## Computed change in volume per atom and distance to the site's neighbours of selected point defects in crystals that contain oxygen

This table collects calculated change in volume per atom and distance to the site's neighbours for 6 point defects in crystals that contain oxygen. All values come from PET-MAD-S 1.6 calculations carried out in UPET 0.3.1.

| crystal | crystal structure | defect | change in volume (%) | mean distance to neighbours (Å) |
|---|---|---|---|---|
| Cu2O | Pn-3m | 6.25% N | −0.237 | 1.80 |
| ZnCuO2 | P-4m2 | 25% Ga, +1% biaxial strain in the (001) plane | 0.693 | 1.86 |
| Ag3O4 | P2_1/c | 8.33% Au | 0.879 | 2.00 |
| Mg3ZnO4 | Pmmm | 8.33% In | 3.516 | 2.17 |
| Nb2O5 | Pmmn | 5% Cl | 1.670 | 2.49 |
| Ba2ZrHfO6 | P4/mmm | Sr-doped, cell of 40 atoms | −0.519 | 2.93 |

Across the table, the distance to the site's neighbours does not follow the change in volume per atom in any evident way.